# Volume per atom, density and formation energy across crystals that contain germanium

The table lists the volume per atom, density and formation energy of 16 crystals that contain germanium. All values were calculated with LDA in SIESTA 5.4.2.

```
crystal          structure  volume per atom (Å³)  density (g/cm³)  formation energy (eV/atom)
CoGe              P6_3/mmc                  15.4            7.088                       0.285
HfSi3Ge2C2            P3m1                  14.7            6.101                       0.121
Si5Ge2C3               R3m                  13.4            3.978                       0.112
Ge2BiSb3Te8             Cm                  29.1            7.102                      -0.027
GaInGe2Te5            P3m1                  26.9            6.631                      -0.161
GeSn2Te3SeS2          P3m1                  24.7            6.232                      -0.187
CoPtSiGe              P4mm                  13.2           11.140                      -0.350
MoSiGe                I4mm                  13.9            7.805                      -0.364
TiNiGe        half-Heusler                  14.3            6.951                      -0.750
GeSnCl2O2             P4mm                  15.8            5.162                      -1.306
MgGeI2O2              Pmm2                  19.9            5.318                      -1.742
MgGeO3                Cmcm                   9.0            5.321                      -2.478
Ba2GeSnO6           P4/mmm                  12.9            7.222                      -2.551
Sc2Ge2O5             P-3m1                  12.4            4.676                      -2.560
Si3GeO8               C2/m                   8.1            4.876                      -2.837
Hf2ZnGeO6               R3                  11.8            8.338                      -2.902
```

On the whole, the volume per atom and the formation energy rise together, though not in every case. The tendency does not hold for MgGeI2O2 and Si5Ge2C3. With 19.9 Å³, MgGeI2O2 has a larger volume per atom than Si5Ge2C3 (13.4 Å³), while its formation energy, -1.742 eV/atom, is lower than that of Si5Ge2C3 (0.112 eV/atom). Likewise, GaInGe2Te5 has a larger volume per atom than CoGe, at 26.9 Å³ against 15.4 Å³, and still a lower formation energy, at -0.161 eV/atom against 0.285 eV/atom. The volume per atom is largest for Ge2BiSb3Te8 (29.1 Å³) and smallest for Si3GeO8 (8.1 Å³). The mean volume per atom is 26.9 Å³ among the 3 crystals that contain tellurium and 13.4 Å³ among the others.